We take 15 films that contain cadmium and compare their minimum direct gap, electron affinity and ionisation energy, calculated with PBE using SIESTA 5.4.2. We used structures already relaxed with PBEsol and did not relax them again.

| crystal | crystal structure | film | minimum direct gap (eV) | electron affinity (eV) | ionisation energy (eV) |
|---|---|---|---|---|---|
| CsLaCdN2(100) | Cmc2_1 | 7.4 Å | 0.38 | 1.54 | 1.92 |
| Ca3CdO4(110) | P4/mmm | 11.9 Å | 2.28 | 1.75 | 3.77 |
| RbCd4As3(11-20) | R-3m | 8.9 Å | 0.25 | 3.67 | 3.92 |
| Cd2Pb3Te4Se(11-20) | R-3m | 6.6 Å | 0.29 | 4.21 | 4.44 |
| ZnCdTe2(11-20) | R3m | 6.6 Å | 1.90 | 3.31 | 5.13 |
| Cd5Te4Se(010) | R3m | 4.5 Å | 2.28 | 3.04 | 5.31 |
| HgCdSe2(11-20) | P3m1 | 4.3 Å | 2.09 | 3.46 | 5.55 |
| Zn4CdSe5(100) | I-4m2 | 4.0 Å | 2.51 | 3.17 | 5.68 |
| Zn2CdHgS4(010) | Cm | 7.9 Å | 2.13 | 3.72 | 5.86 |
| ZnCd2S3(100) | C2 | 6.0 Å | 2.27 | 3.68 | 5.94 |
| AlInCdO4(11-20) | R3m | 6.6 Å | 1.45 | 4.59 | 5.97 |
| Mg2Zn2CdS5(11-20) | R3m | 5.9 Å | 2.88 | 3.14 | 6.01 |
| Na2CdSnS4(001) | I-42m | 13.1 Å | 0.73 | 5.34 | 6.07 |
| TiCdCu2S4(100) | I-42m | 13.6 Å | 0.73 | 5.65 | 6.22 |
| CdSnO3(11-20) | R-3 | 11.0 Å | 1.10 | 5.65 | 6.75 |

The ionisation energy spans from CsLaCdN2(100), at 1.92 eV, to CdSnO3(11-20), at 6.75 eV. As the ionisation energy goes up, the electron affinity mostly goes up with it. Mg2Zn2CdS5(11-20) breaks this: its ionisation energy is higher than that of Cd2Pb3Te4Se(11-20), 6.01 eV against 4.44 eV, yet its electron affinity is smaller, 3.14 eV against 4.21 eV. The ionisation energy barely separates Mg2Zn2CdS5(11-20) (6.01 eV) from Na2CdSnS4(001) (6.07 eV). The electron affinity does: 3.14 eV against 5.34 eV. The mean ionisation energy is 6.02 eV for the 5 crystals that contain sulfur and 4.84 eV for all the others.